### Calculated minimum direct gap, ionisation energy and electron affinity of films that contain oxygen

For 12 films that contain oxygen I calculated the minimum direct gap, ionisation energy and electron affinity with PW91, running the calculations in SIESTA. The table lists the results. I took the crystal structures as relaxed with PBEsol and did not relax them again.

| crystal | crystal structure | film | minimum direct gap (eV) | ionisation energy (eV) | electron affinity (eV) |
|---|---|---|---|---|---|
| Sr2ZrHfO6(100) | I4/m | 5.7 Å | 4.22 | 4.91 | 0.918 |
| LiAlO2(001) | P4_12_12 | 9.4 Å | 3.90 | 6.40 | 2.503 |
| SiO2(0001) | P3_221 | 9.1 Å | 3.86 | 8.45 | 4.636 |
| Si2N2O(110) | – | 9 Å, N at the surface | 3.84 | 6.74 | 3.092 |
| HfO2(100) | – | 7 Å, O at the surface | 3.80 | 5.70 | 1.967 |
| SrZrO3(100) | Pnma | 5.8 Å | 3.73 | 4.68 | 1.029 |
| Sc2TiSiO7(010) | Cm | 4.3 Å | 3.24 | 5.08 | 1.900 |
| MgGeO3(001) | C2/c | 10.2 Å | 2.67 | 6.17 | 3.567 |
| Li2NbSbO6(010) | Amm2 | 6.6 Å | 2.19 | 7.74 | 5.554 |
| HfSnO4(100) | Cmmm | 13.6 Å | 1.48 | 7.50 | 6.042 |
| RbKCu2O4(010) | Amm2 | 4.7 Å | 1.20 | 3.00 | 2.148 |
| RhAgO2(10-10) | P6_3/mmc | 5.3 Å | 0.33 | 4.75 | 4.486 |

Of all the crystals here, HfSnO4(100) has the largest electron affinity (6.042 eV) and Sr2ZrHfO6(100) the smallest electron affinity (0.918 eV). I see a tendency for crystals with a larger electron affinity to have a higher ionisation energy too, with some exceptions. Against this tendency, the ionisation energy of RbKCu2O4(010) (3.00 eV) is lower than that of Sr2ZrHfO6(100) (4.91 eV), although RbKCu2O4(010) has a larger electron affinity (2.148 eV against 0.918 eV).